### Computed Young's modulus, longitudinal speed of sound and volume per atom of crystals of three elements

The table below lists the Young's modulus, longitudinal speed of sound and volume per atom of 14 crystals of three elements. All values were calculated with PET-OMAD-S in UPET 0.3.1.

| crystal | structure | Young's modulus (GPa) | longitudinal speed of sound (km/s) | volume per atom (Å³) |
|---|---|---|---|---|
| KLiSe | P4/nmm | 38.18 | 3.938 | 23.770 |
| AlAuTe2 | R-3m | 66.74 | 3.658 | 23.523 |
| InAgSn | P3m1 | 32.24 | 2.972 | 22.622 |
| Al3As2P | Cm | 96.10 | 6.098 | 22.034 |
| NaLi3S2 | Pn-3m | 40.30 | 5.774 | 17.525 |
| Pt4As7N | R3 | 181.48 | 4.685 | 16.928 |
| Al6Cu2Ir | P2/m | 138.54 | 5.778 | 16.215 |
| In2Pt8P | P4/mmm | 163.88 | 4.079 | 15.659 |
| BaW2O6 | P-31m | 61.29 | 3.900 | 15.166 |
| LiAl2Ru | Heusler | 145.17 | 6.171 | 13.309 |
| TiAlN | I-4m2 | 169.11 | 7.760 | 11.620 |
| B8P7N | P3m1 | 355.14 | 11.156 | 10.775 |
| InBO3 | R-3c | 192.61 | 6.881 | 10.505 |
| CoW2B2 | Immm | 502.17 | 6.328 | 10.088 |

When the crystals were compared, those with a larger volume per atom mostly had a lower Young's modulus. An exception to this was Pt4As7N: its volume per atom (16.928 Å³) was larger than that of BaW2O6 (15.166 Å³), but its Young's modulus (181.48 GPa) was higher than that of BaW2O6 (61.29 GPa). The Young's modulus ranged from 32.24 GPa for InAgSn to 502.17 GPa for CoW2B2. The mean Young's modulus was 349.97 GPa for the 3 crystals that contain boron and 103.00 GPa for the remaining ones.